We calculated the density and lattice parameter a of 7 crystals with the cubic Laves structure with SevenNet-l3i5, running the calculations in SevenNet 0.13.0. The table gathers the results. The mean atomic mass is listed for convenience. It is taken from the formula, not from the calculations.

| crystal | mean atomic mass (u) | density (g/cm³) | a (Å) |
|---|---|---|---|
| CsBi2 | 184 | 7.725 | 9.8210 |
| RbBi2 | 168 | 7.325 | 9.7010 |
| NaAg2 | 80 | 6.056 | 8.0604 |
| NbCr2 | 66 | 7.765 | 6.9580 |
| NaAu2 | 139 | 10.973 | 7.9620 |
| KBi2 | 152 | 6.850 | 9.6060 |
| NaPt2 | 138 | 12.548 | 7.5909 |

Sort the rows by mean atomic mass and the lattice parameter a mostly climbs along with it, so a higher mean atomic mass usually means a larger lattice parameter a. NaAu2 and NaAg2 run against this tendency. NaAu2 has the higher mean atomic mass of the two (139 u and 80 u), while its lattice parameter a is smaller (7.9620 Å and 8.0604 Å). A mean lattice parameter a of 9.7093 Å for the 3 crystals that contain bismuth stands against 7.6428 Å for all the others. In KBi2 9.6060 Å, RbBi2 9.7010 Å, CsBi2 9.8210 Å, a single element is replaced by the next one down its group each time, and the lattice parameter a goes up with each replacement. Start by finding the ends of the range. CsBi2 has the largest lattice parameter a in the table, 9.8210 Å, and NbCr2 has the smallest lattice parameter a, 6.9580 Å.